Computed band gap and shear modulus across crystals of space group R-3m

Using rVV10 in the unnamed plane-wave code, the band gap and shear modulus were calculated for 16 crystals of space group R-3m, and the results are tabulated below. The mean atomic mass is fixed by the formula and does not depend on the calculations.

| crystal | band gap (eV) | mean atomic mass (u) | shear modulus (GPa) |
|---|---|---|---|
| SnI2 | 1.6 | 124.17 | 7 |
| MnBr2 | 1.6 | 71.58 | 11 |
| MgSc2Se4 | 1.4 | 61.44 | 9 |
| Sc2TeSe2 | 1.0 | 75.09 | 18 |
| Sc2GeTe4 | 0.7 | 96.13 | 19 |
| Bi2TeSe2 | 0.5 | 140.70 | 21 |
| GeBiSbTe4 | 0.4 | 130.54 | 22 |
| PbBi2Te2S2 | 0.3 | 134.93 | 21 |
| As2Te2Se | 0.2 | 96.80 | 23 |
| Sc2Te2Se | 0.2 | 84.82 | 21 |
| GeSnSb4Te8 | 0.2 | 121.37 | 22 |
| C | 0.0 | 12.01 | 113 |
| Hf3TiTe8 | 0.0 | 133.68 | 13 |
| Sb2Se2S | 0.0 | 86.70 | 23 |
| Bi2Sb2S3 | 0.0 | 108.24 | 22 |
| Sb2Te2Se | 0.0 | 115.54 | 20 |

Where the shear modulus is higher, the band gap is mostly smaller. For GeBiSbTe4 and Hf3TiTe8 the order is different: GeBiSbTe4 has the higher shear modulus (22 GPa versus 13 GPa), while its band gap (0.4 eV) is larger than that of Hf3TiTe8 (0.0 eV). The shear modulus of C is the highest in the table, at 113 GPa, and that of SnI2 the lowest, at 7 GPa.